Using the unnamed code with r2SCAN+rVV10, distance to the site's neighbours, substitution energy and change in volume per atom were computed for 14 cobalt-doped crystals, and these values make up the table below.

```
crystal     crystal structure                      defect  mean distance to neighbours (Å)  substitution energy (eV)  change in volume (%)
Mg2Al3GaO8               R-3m  Co-doped, cell of 28 atoms                           1.9341                     4.960                 −0.05
Ge                   P4_32_12  Co-doped, cell of 48 atoms                           2.3250                     2.258                 −0.90
ZnGa2O4                spinel  Co-doped, cell of 28 atoms                           1.9298                     1.893                 −1.18
GaP               zinc blende  Co-doped, cell of 54 atoms                           2.2566                     1.643                 −0.62
SnO                    P4/nmm  Co-doped, cell of 32 atoms                           1.9904                     1.314                 −0.98
TiRu                CsCl type  Co-doped, cell of 32 atoms                           2.6332                     1.232                 −0.69
CdGeP2                  I-42d  Co-doped, cell of 32 atoms                           2.1656                     1.200                 −1.57
ZnO                  wurtzite  Co-doped, cell of 48 atoms                           1.9700                     1.191                  0.01
InCuSe2                 I-42d  Co-doped, cell of 40 atoms                           2.3994                     1.125                 −1.80
WSi2                   P6_222  Co-doped, cell of 27 atoms                           2.5513                     0.441                 −0.04
Rh                        fcc  Co-doped, cell of 27 atoms                           2.6504                     0.257                 −0.53
MnAl12                   Im-3  Co-doped, cell of 52 atoms                           2.6527                     0.036                 −0.05
Mn3Al10              P6_3/mmc  Co-doped, cell of 26 atoms                           2.6027                    −0.333                 −1.02
Fe3Ge                   Fm-3m  Co-doped, cell of 32 atoms                           2.4609                    −0.444                 −0.01
```

At the top of the range stands Co-doped Mg2Al3GaO8, with a substitution energy of 4.960 eV. At the bottom stands Co-doped Fe3Ge, with −0.444 eV. Distance to the site's neighbours and substitution energy tend to move in opposite directions here, a larger distance to the site's neighbours mostly coming with a lower substitution energy. Co-doped Ge runs against this trend. Its distance to the site's neighbours is larger than that of Co-doped ZnO (2.3250 Å against 1.9700 Å), yet its substitution energy is higher (2.258 eV against 1.191 eV). All defects here are neutral. Their energies refer to atoms exchanged with the pure elements.